### Calculated mean nearest-neighbour distance and density of crystals of three elements

Listed below are 14 crystals of three elements together with their mean nearest-neighbour distance and density, as calculated in VASP 6.6.1 at the HSE06 level. The column of mean atomic masses needs no calculation, since it comes straight from the formula.

```
crystal      structure  mean nearest-neighbour distance (Å)  density (g/cm³)  mean atomic mass (u)
NbCoGe    half-Heusler                                2.440             8.33                    75
Ag2WO4          spinel                                1.994             7.33                    66
MgHg3Te4         P-43m                                2.818             6.75                   142
ZrGeO4          I4_1/a                                1.829             6.06                    38
BaZrN2          P4/nmm                                2.230             5.89                    64
SrRu2O6          P-31m                                1.986             5.24                    43
Sc3GaN4           Cmmm                                2.193             4.95                    33
BeGeAs2          I-42d                                2.296             4.89                    58
Ga4SbP3         P6_3mc                                2.404             4.61                    62
SrCa2Te3          C2/c                                3.204             4.46                    92
Li2MoO4         spinel                                1.872             3.85                    25
Ca2NiN2         I4/mmm                                2.032             3.58                    33
Si2SnO6           C222                                1.643             3.09                    30
TiGeO4             I-4                                1.741             2.38                    31
```

The density and the mean atomic mass tend to rise together: a higher density mostly goes with a higher mean atomic mass. The trend does not hold for ZrGeO4 and SrCa2Te3. Although the density of ZrGeO4 is higher (6.06 g/cm³ against 4.46 g/cm³), its mean atomic mass of 38 u is lower than the 92 u of SrCa2Te3. Although the atoms of SrCa2Te3 are heavier, it is less dense than ZrGeO4. The reason is that they take up more room: the volume per atom is 34.19 Å³ for SrCa2Te3 against 10.40 Å³ for ZrGeO4, and density is mean atomic mass divided by volume per atom.